The table lists electron affinity and band gap for 18 films that contain silicon, calculated with PBEsol in GPAW.

\begin{tabular}{lrrrr}
\hline
crystal & crystal structure & film & electron affinity (eV) & band gap (eV) \\
\hline
Si3GeC2(100) & Imm2 & 7.8 Å & 5.00 & 0.2 \\
Si2GeC(11-20) & P3m1 & 6.8 Å & 4.40 & 0.2 \\
SiSnC2(11-20) & R3m & 5.0 Å & 4.66 & 0.2 \\
Si4GeC(100) & Imm2 & 3.6 Å & 4.17 & 0.2 \\
Zn2Si2Sb2AsP(11-20) & – & 8 Å, P at the surface & 4.62 & 0.4 \\
Si2Ge2H(010) & – & 13 Å, H-capped, H at the surface & 3.95 & 0.4 \\
SiGe4(100) & C2/m & 11.5 Å, H-capped & 3.64 & 0.9 \\
HfSiC2(11-20) & P3m1 & 8.3 Å & 3.09 & 0.9 \\
MgSiAs2(110) & I-42d & 4.2 Å & 4.27 & 1.1 \\
SiGe(11-20) & P3m1 & 7.8 Å, H-capped & 3.43 & 1.1 \\
Hf3SiO8(100) & Cmmm & 9.9 Å & 4.67 & 1.8 \\
Si3N4(0001) & – & 7 Å, N at the surface & 3.87 & 1.9 \\
SiS2(110) & I-42d & 9.7 Å & 4.32 & 2.4 \\
MgSiN2(010) & Pna2\_1 & 6.5 Å & 2.76 & 2.7 \\
SiGeO4(010) & P2\_1/c & 6.5 Å & 5.46 & 3.1 \\
SiC(10-10) & wurtzite & 5.3 Å, H-capped & 1.78 & 3.3 \\
SiO2(0001) & – & 7 Å, O at the surface & 4.88 & 3.7 \\
ZrSiO4(110) & I4\_1/amd & 4.7 Å & 3.87 & 3.9 \\
\hline
\end{tabular}

- Electron affinity ranges from 1.78 eV for SiC(10-10) to 5.46 eV for SiGeO4(010).
- In this table, band gap and electron affinity show no clear relation.
- For the 4 crystals that contain oxygen, the mean electron affinity comes to 4.72 eV. The remaining crystals give 3.85 eV.